The table below lists the density and minimum direct gap of 11 crystals of four elements, calculated with PBE in VASP.

```
crystal            density (g/cm³)  minimum direct gap (eV)
Sc2GaInN4 (I-4m2)             5.92                      1.6
Ba3Ti2SnO9 (Cm)               6.29                      2.6
HfSnPb2S6 (Pmm2)              5.46                      1.0
MoTeSO9 (Amm2)                2.93                      0.4
Al2Ga2AsP3 (Fmm2)             3.49                      1.6
Zn2Pb3SeS4 (R3m)              6.16                      1.1
CsSnIBr2 (P4/mmm)             4.06                      0.5
K2NaScF6 (P4/mmm)             2.68                      4.9
ZnCdPt2F12 (P-1)              5.86                      2.0
BaHfNCl (R3m)                 7.39                      0.2
Li2ZnCdP2 (R3m)               4.00                      0.9
```

The minimum direct gap was largest for K2NaScF6 (4.9 eV) and smallest for BaHfNCl (0.2 eV). The density did not follow the minimum direct gap in any clear way here.